**Debye temperature, elastic constant C44 and volume per atom of crystals that contain oxygen**

The values in this table are calculated Debye temperature, elastic constant C44 and volume per atom for 12 crystals that contain oxygen, obtained with PBEsol as implemented in GPAW. The column of mean atomic mass is derived from the formula alone and involves no calculation.

```json
[
  {"crystal": "SrPbO2", "structure": "P4/mmm", "elastic Debye temperature (K)": 318, "C44 (GPa)": 40.0, "mean atomic mass (u)": 81.70, "volume per atom (Å³)": 17.079},
  {"crystal": "BaSrHf2O6", "structure": "P4/mmm", "elastic Debye temperature (K)": 495, "C44 (GPa)": 83.4, "mean atomic mass (u)": 67.79, "volume per atom (Å³)": 14.204},
  {"crystal": "CsBiO3", "structure": "cubic perovskite", "elastic Debye temperature (K)": 378, "C44 (GPa)": 60.8, "mean atomic mass (u)": 77.98, "volume per atom (Å³)": 16.166},
  {"crystal": "LuScAl2O6", "structure": "P-3m1", "elastic Debye temperature (K)": 624, "C44 (GPa)": 133.8, "mean atomic mass (u)": 36.99, "volume per atom (Å³)": 10.844},
  {"crystal": "LaScO3", "structure": "P-6m2", "elastic Debye temperature (K)": 381, "C44 (GPa)": 24.6, "mean atomic mass (u)": 46.37, "volume per atom (Å³)": 18.298},
  {"crystal": "Ca4As2O", "structure": "I4/mmm", "elastic Debye temperature (K)": 414, "C44 (GPa)": 38.4, "mean atomic mass (u)": 46.59, "volume per atom (Å³)": 22.223},
  {"crystal": "BaVO3", "structure": "cubic perovskite", "elastic Debye temperature (K)": 616, "C44 (GPa)": 134.7, "mean atomic mass (u)": 47.25, "volume per atom (Å³)": 12.005},
  {"crystal": "BaO", "structure": "rock salt", "elastic Debye temperature (K)": 308, "C44 (GPa)": 35.6, "mean atomic mass (u)": 76.66, "volume per atom (Å³)": 21.006},
  {"crystal": "ZrGeO4", "structure": "I-4m2", "elastic Debye temperature (K)": 482, "C44 (GPa)": 40.0, "mean atomic mass (u)": 37.98, "volume per atom (Å³)": 12.408},
  {"crystal": "Sr2NbAlO6", "structure": "Fm-3m", "elastic Debye temperature (K)": 657, "C44 (GPa)": 119.8, "mean atomic mass (u)": 39.11, "volume per atom (Å³)": 11.733},
  {"crystal": "BaSiO3", "structure": "cubic perovskite", "elastic Debye temperature (K)": 683, "C44 (GPa)": 215.4, "mean atomic mass (u)": 42.68, "volume per atom (Å³)": 10.920},
  {"crystal": "Rb2O", "structure": "antifluorite", "elastic Debye temperature (K)": 178, "C44 (GPa)": 4.4, "mean atomic mass (u)": 62.31, "volume per atom (Å³)": 25.058}
]
```

- BaSiO3 has the highest Debye temperature, 683 K, while Rb2O has the lowest, 178 K.
- Across the table, the Debye temperature tends to be lower in crystals whose volume per atom is larger.
- Ca4As2O departs from this pattern relative to SrPbO2. Its volume per atom is larger, 22.223 Å³ against 17.079 Å³, while its Debye temperature is higher, 414 K against 318 K.